### Calculated ionisation energy, electron affinity and minimum direct gap of films that contain gold

For 6 films that contain gold, the ionisation energy, electron affinity and minimum direct gap were calculated with HSE06@PBE in GPAW and are given in the table. Relaxation of the structures was done first, with PBEsol.

```
crystal          crystal structure                     film  ionisation energy (eV)  electron affinity (eV)  minimum direct gap (eV)
RbAuO(110)                  I4/mmm                    7.0 Å                    4.36                     1.5                     2.91
AlAuAsBr(010)                   Cc                   22.8 Å                    5.56                     3.3                     2.27
K3AuGe4(100)                  Pmmn                   16.4 Å                    3.31                     2.7                     0.70
Cs2AgAuCl4(001)                  –  11 Å, Au at the surface                    5.94                     3.2                     2.76
LiAuF6(10-10)                  R-3                    5.8 Å                    9.77                     6.9                     2.88
RbAuTe(001)                   Pmma                   21.6 Å                    3.83                     2.5                     1.35
```

As a rule, a larger electron affinity goes with a higher ionisation energy, though not in every case. Compare K3AuGe4(100) with RbAuO(110): electron affinity 2.7 eV against 1.5 eV, ionisation energy 3.31 eV against 4.36 eV. The electron affinity of K3AuGe4(100) is larger, yet its ionisation energy is lower.